Crystals that contain mercury compared by mean nearest-neighbour distance and density

The table lists the mean nearest-neighbour distance and density of 10 crystals that contain mercury, calculated with PBE in VASP. Mean atomic masses are taken from the formula and were not calculated.

| crystal | mean atomic mass (u) | mean nearest-neighbour distance (Å) | density (g/cm³) |
|---|---|---|---|
| Be2Cd2HgSe5 (P3m1) | 84 | 2.4468 | 5.624 |
| Cs2CdHgH6 (Fm-3m) | 58 | 2.3424 | 5.960 |
| Cd3HgTe4 (Pm) | 131 | 2.8672 | 5.971 |
| Cd2HgTe3 (Imm2) | 135 | 2.8693 | 6.135 |
| Hg3Pb5Se4S4 (R3m) | 130 | 2.7732 | 6.292 |
| ZnHgPt2F12 (P-1) | 55 | 1.9963 | 6.429 |
| MgHg4Te4Se (I-4) | 142 | 2.7771 | 6.698 |
| CdHg4TeS4 (R3m) | 117 | 2.6138 | 6.783 |
| CdHg2 (P6/mmm) | 171 | 3.1175 | 10.835 |
| HgPb (R-3m) | 204 | 3.3557 | 11.667 |

The mean nearest-neighbour distance ranges from 1.9963 Å for ZnHgPt2F12 to 3.3557 Å for HgPb. As a rule, a higher mean atomic mass goes with a larger mean nearest-neighbour distance in this table. One exception: MgHg4Te4Se has a higher mean atomic mass than Cd3HgTe4 (142 u against 131 u), while its mean nearest-neighbour distance is smaller (2.7771 Å against 2.8672 Å).